## Crystals that contain cobalt: volumes per atom

The table below gives the volumes per atom of 18 crystals that contain cobalt, calculated with PET-OMAD-S in UPET 0.3.1. Mean atomic masses are derived from the formulas and are not outputs of the calculations.

<table>
<tr><th>crystal</th><th>structure</th><th>volume per atom (Å³)</th><th>mean atomic mass (u)</th></tr>
<tr><td>Ti4AlCoN2</td><td>P-6m2</td><td>12.0</td><td>38.17</td></tr>
<tr><td>CoNi3Si4</td><td>Pm</td><td>11.7</td><td>43.42</td></tr>
<tr><td>Al8Co3Ni4Rh</td><td>P4/mmm</td><td>11.7</td><td>45.65</td></tr>
<tr><td>ZnCo6GeC2</td><td>P4/mmm</td><td>10.0</td><td>51.56</td></tr>
<tr><td>CoSbS3</td><td>P4mm</td><td>18.5</td><td>55.37</td></tr>
<tr><td>ZrCo6Si3Ge3</td><td>P-6m2</td><td>12.2</td><td>57.46</td></tr>
<tr><td>Co2PtSnO4</td><td>C2/m</td><td>10.8</td><td>61.96</td></tr>
<tr><td>CoIr2RuSi8</td><td>P2/m</td><td>14.4</td><td>64.09</td></tr>
<tr><td>GaCo</td><td>CsCl type</td><td>11.5</td><td>64.33</td></tr>
<tr><td>TiGa5Co</td><td>P4/mmm</td><td>14.8</td><td>65.06</td></tr>
<tr><td>Co3NiGe4</td><td>R3</td><td>12.0</td><td>65.75</td></tr>
<tr><td>CoHgPd2O4</td><td>C2/m</td><td>12.8</td><td>67.04</td></tr>
<tr><td>NbCo3</td><td>Cu3Au type</td><td>11.6</td><td>67.43</td></tr>
<tr><td>Ti5CoSb2</td><td>I4/mcm</td><td>16.7</td><td>67.72</td></tr>
<tr><td>SrCo2Ge2</td><td>I4/mmm</td><td>16.9</td><td>70.15</td></tr>
<tr><td>CoMoGe2</td><td>P2_1</td><td>13.7</td><td>75.04</td></tr>
<tr><td>Lu2CoRu5B4</td><td>Cmmm</td><td>12.3</td><td>79.79</td></tr>
<tr><td>MnCoNiW</td><td>Fmmm</td><td>11.5</td><td>89.10</td></tr>
</table>

The largest volume per atom in the table belongs to CoSbS3, at 18.5 Å³, and the smallest to ZnCo6GeC2, at 10.0 Å³. Across these entries, the volume per atom and the mean atomic mass vary without an evident pattern between them.